Memo on electron affinity and minimum direct gap of films that contain oxygen

Below are the electron affinity and minimum direct gap for 8 films that contain oxygen. All values come from revPBE calculations that I ran in SIESTA.

| crystal | crystal structure | film | electron affinity (eV) | minimum direct gap (eV) |
|---|---|---|---|---|
| TiSnO4(010) | – | 10 Å, O at the surface | 5.6 | 1.4 |
| Ag2O(111) | – | 8 Å, O at the surface | 4.6 | 0.7 |
| Ag6SeO2(111) | – | 8 Å, Se at the surface | 4.4 | 0.9 |
| Nb2O5(100) | C2/m | 12.9 Å | 4.1 | 2.2 |
| Ta2O5(010) | Pmmn | 19.7 Å | 4.1 | 1.9 |
| TiO2(001) | rutile | 7.4 Å | 3.9 | 1.5 |
| YTaO4(100) | I-4m2 | 8.0 Å | 2.7 | 3.9 |
| HfO2(100) | P4_2/nmc | 5.4 Å | 1.9 | 2.8 |

Crystals with a larger minimum direct gap tend to have a smaller electron affinity, though not in every case. I find that Nb2O5(100) and TiO2(001) break the tendency. Nb2O5(100) has the larger minimum direct gap (2.2 eV to 1.5 eV), while its electron affinity, 4.1 eV, is larger than that of TiO2(001), 3.9 eV.